# Results for the work function and density of states near the Fermi level of films with (100) faces

We calculated the work function and density of states near the Fermi level of 7 films with (100) faces with revPBE, using GPAW, and collected the results in the table below. The geometries were taken from an earlier relaxation with PBE.

\begin{tabular}{lrrrr}
\hline
crystal & crystal structure & film & work function (eV) & DOS within 0.2 eV of the Fermi level (states/eV per atom) \\
\hline
HgPtPb4(100) & I422 & 11.3 Å & 3.675 & 0.544 \\
TiSi(100) & Pnma & 13.1 Å & 2.801 & 0.541 \\
HfIrSi2(100) & Pmn2\_1 & 6.1 Å & 4.323 & 0.533 \\
LaRhGe3(100) & I4mm & 8.9 Å & 3.910 & 0.501 \\
Ni4Si3Ge(100) & – & 10 Å, Ge at the surface & 4.553 & 0.436 \\
NiSi(100) & – & 10 Å, Si at the surface & 4.732 & 0.409 \\
Cu2As(100) & P4/nmm & 9.6 Å & 4.416 & 0.326 \\
\hline
\end{tabular}

The work function ranged from 2.801 eV for TiSi(100) to 4.732 eV for NiSi(100). Across the table, the density of states near the Fermi level mostly decreased where the work function increased. The comparison of HgPtPb4(100) with TiSi(100) ran counter to this: a work function of 3.675 eV against 2.801 eV came with a density of states near the Fermi level of 0.544 states/eV per atom against 0.541 states/eV per atom, so the density of states near the Fermi level of HgPtPb4(100) was higher.